### Bulk modulus, transverse speed of sound and volume per atom for a set of crystals of three elements

We report the bulk modulus, transverse speed of sound and volume per atom of 9 crystals of three elements, calculated at the PET-MAD-S 1.6 level with UPET.

```
crystal    structure  bulk modulus (GPa)  transverse speed of sound (km/s)  volume per atom (Å³)
Si22SnC         Amm2                  89                               4.7                  19.6
ThTiB4          Cmmm                 179                               4.5                  11.2
Mg4Bi2O9       P-3c1                 141                               3.5                  11.5
TiCu4Pt        F-43m                 159                               2.6                  12.7
In8AsP7           Cm                  63                               2.5                  26.0
ThCu2Si2      P4/nmm                 118                               2.3                  16.5
Pb5SeS4         R-3m                  55                               1.9                  27.3
Sn2Bi2Te5         Cm                  29                               1.4                  35.4
Hg5Te4Se         I-4                  40                               1.2                  34.3
```

- Where the volume per atom is larger, the bulk modulus is usually lower.
- This does not hold for TiCu4Pt and Mg4Bi2O9: TiCu4Pt has the larger volume per atom (12.7 Å³ against 11.5 Å³), but its bulk modulus is higher (159 GPa against 141 GPa).
- Across the set, volume per atom spans 11.2 Å³ (ThTiB4) to 35.4 Å³ (Sn2Bi2Te5).